Table: bulk modulus, volume per atom, transverse speed of sound and Poisson's ratio for crystals that contain magnesium

The table below lists the bulk modulus, volume per atom, transverse speed of sound and Poisson's ratio of 16 crystals that contain magnesium, all calculated with PET-OMat-S in UPET.

| crystal | bulk modulus (GPa) | volume per atom (Å³) | transverse speed of sound (km/s) | Poisson's ratio |
|---|---|---|---|---|
| LaMg (CsCl type) | 32.5 | 31.265 | 1.850 | 0.302 |
| Mg3Cu3Bi4 (P-43m) | 42.6 | 27.553 | 0.522 | 0.479 |
| MgCdSe2 (Pmc2_1) | 43.7 | 28.372 | 1.899 | 0.341 |
| MgMnTe2 (P-3m1) | 47.0 | 25.791 | 1.936 | 0.312 |
| Mg3ZnSe3S (R3m) | 49.4 | 25.136 | 2.367 | 0.331 |
| Mg7SeS6 (Imm2) | 53.4 | 23.612 | 2.910 | 0.343 |
| Mg3ZnSe4 (Pm-3m) | 58.2 | 20.576 | 2.916 | 0.226 |
| Y2MgNiCu (Cmmm) | 62.9 | 20.981 | 2.232 | 0.321 |
| MgCr4CuSe8 (F-43m) | 67.8 | 21.196 | 2.214 | 0.333 |
| CaMgHN (C2) | 68.9 | 13.368 | 4.537 | 0.204 |
| MgS (rock salt) | 71.3 | 17.843 | 4.422 | 0.210 |
| Mg2VAlO6 (Cc) | 104.2 | 11.784 | 3.945 | 0.297 |
| Mg3ZnO4 (Pm-3m) | 150.9 | 9.789 | 4.888 | 0.223 |
| MgTiO3 (R3c) | 151.8 | 10.522 | 4.426 | 0.290 |
| Mg3ZnSi2Ge2N8 (P1) | 161.6 | 11.363 | 4.867 | 0.248 |
| MgAl4CoO8 (F-43m) | 183.4 | 9.757 | 4.952 | 0.279 |

No crystal in the table has a Poisson's ratio above that of Mg3Cu3Bi4 (0.479) or below that of CaMgHN (0.204). On the whole, the transverse speed of sound goes down as the Poisson's ratio goes up. Expect some exceptions. Take Mg7SeS6 (Poisson's ratio 0.343, transverse speed of sound 2.910 km/s) and LaMg (Poisson's ratio 0.302, transverse speed of sound 1.850 km/s). The first has the higher Poisson's ratio, but its transverse speed of sound is higher, which goes against the trend. MgAl4CoO8 and MgS are another exception: MgAl4CoO8 has the higher Poisson's ratio (0.279 against 0.210), yet its transverse speed of sound is higher (4.952 km/s against 4.422 km/s). A calculation like this cannot show whether each crystal can be made, and a few of them are known only on paper.